Calculations with PBE in CP2K 2026.2 were carried out for 14 crystals of space group Cmmm that contain selenium, and the resulting volume per atom and density are collected in the table. No calculation is needed for the mean atomic mass, which is fixed by the formula of each crystal.

| crystal | volume per atom (Å³) | density (g/cm³) | mean atomic mass (u) |
|---|---|---|---|
| HfSnSe4 | 27.7 | 6.12 | 102.2 |
| NbBiSe4 | 29.1 | 5.87 | 103.0 |
| HfNb3Se8 | 24.5 | 6.14 | 90.7 |
| Ge4SeS3 | 20.9 | 4.63 | 58.2 |
| NbWSe4 | 22.8 | 7.19 | 98.8 |
| W2SeO9 | 14.6 | 5.61 | 49.2 |
| Mg5ZnSe6 | 20.7 | 4.41 | 55.1 |
| Nb2Se5 | 30.1 | 4.58 | 83.0 |
| Pb4TeSeS2 | 30.0 | 7.61 | 137.4 |
| Mg4TeSeS2 | 21.4 | 3.57 | 46.0 |
| MoTe2Se9 | 39.2 | 3.74 | 88.5 |
| Ta2Se5 | 28.7 | 6.25 | 108.1 |
| V2Se5 | 26.3 | 4.49 | 71.0 |
| Zn4SeS3 | 17.4 | 5.21 | 54.6 |

Of all entries, MoTe2Se9 has the largest volume per atom, at 39.2 Å³, while W2SeO9 has the smallest volume per atom, at 14.6 Å³. Where a crystal has a larger volume per atom than another, its mean atomic mass is in most cases higher as well. An exception is found for Nb2Se5 and HfSnSe4: Nb2Se5 has the larger volume per atom of the two (30.1 Å³ against 27.7 Å³), yet its mean atomic mass is lower (83.0 u against 102.2 u). Nb2Se5 and Pb4TeSeS2 have almost the same volume per atom (30.1 Å³ and 30.0 Å³), but clearly differ in mean atomic mass (83.0 u and 137.4 u).